Calculated band gaps of crystals that contain aluminium

This table gives band gaps for 7 crystals that contain aluminium. The values are not measured. They were calculated with HSE06, using VASP 6.6.1. The crystal structures were relaxed beforehand with a different method, rVV10. The column with the mean atomic mass was not calculated. It is obtained from the formula of each crystal.

```
crystal,structure,mean atomic mass (u),band gap (eV)
AlB2SbN2,Cm,33.1,0.718
AlB2AsN2,Cm,25.3,2.025
AlB2PN2,Cm,17.9,2.264
AlGaS2Br2,Pmm2,53.4,2.326
AlN,Fmm2,20.5,2.414
AlBN2,P-6m2,16.5,3.635
AlB3N4,Amm2,14.4,3.941
```

Of all crystals in the table, AlB3N4 has the largest band gap and AlB2SbN2 the smallest. As a rule of thumb for this table, the larger the band gap, the lower the mean atomic mass. Not every pair of crystals follows it. Compare AlGaS2Br2 and AlB2AsN2. AlGaS2Br2 has the larger band gap, 2.326 eV against 2.025 eV. Its mean atomic mass, however, is higher: 53.4 u against 25.3 u. The series AlB2PN2 2.264 eV, AlB2AsN2 2.025 eV, AlB2SbN2 0.718 eV differs in one element only, which moves down a group of the periodic table. Along the series the band gap decreases at every step.